The table below lists the density and mean nearest-neighbour distance of 11 crystals of space group P4/nmm, all calculated with PBEsol in GPAW 26.7.0.

```
crystal    density (g/cm³)  mean nearest-neighbour distance (Å)
BaHCl                4.312                               2.8112
NaAlGe               3.206                               2.7830
LiAuSb               8.209                               2.7715
InP                  5.708                               2.6728
NaGa2CdPd            6.147                               2.6723
YCuAs2               6.924                               2.6518
AlAuTeSe             7.972                               2.6075
TiPdGe               8.087                               2.5642
Mn2As                7.769                               2.4069
LiFeP                3.962                               2.3376
NbAsO5               4.506                               1.7157
```

Knowing the density of a crystal in this table tells one little about its mean nearest-neighbour distance. Of all the entries, BaHCl comes out with the largest mean nearest-neighbour distance (2.8112 Å) and NbAsO5 with the smallest mean nearest-neighbour distance (1.7157 Å).